## Crystals of space group Pmmn that contain nitrogen: calculated minimum direct gap, lattice parameter b and lattice parameter a

We calculated the minimum direct gap, lattice parameter b and lattice parameter a of 7 crystals of space group Pmmn that contain nitrogen with PBEsol in VASP. The results are collected in the table. Only the chemical formula is needed for the mean atomic mass, so it is not a result of the calculations.

| crystal | mean atomic mass (u) | minimum direct gap (eV) | b (Å) | a (Å) |
|---|---|---|---|---|
| ScAlN2 | 24.99 | 0.80 | 4.3614 | 3.004 |
| Al2GaN3 | 27.62 | 2.73 | 4.1017 | 2.904 |
| InAlN2 | 42.45 | 2.04 | 4.4200 | 3.047 |
| Sc3InN4 | 38.21 | 1.41 | 4.5262 | 3.718 |
| YAlN2 | 35.98 | 0.94 | 4.7010 | 3.111 |
| GaInN2 | 53.14 | 0.41 | 4.8256 | 3.475 |
| GaAlN2 | 31.18 | 2.39 | 4.1305 | 2.927 |

- Of the crystals listed, Sc3InN4 has the largest lattice parameter a (3.718 Å) and Al2GaN3 the smallest (2.904 Å).
- As a tendency, the lattice parameter a is larger for the crystals with a larger lattice parameter b.
- The tendency fails for YAlN2 and Sc3InN4. Although YAlN2 has the larger lattice parameter b, 4.7010 Å against 4.5262 Å, its lattice parameter a of 3.111 Å is smaller than the 3.718 Å of Sc3InN4.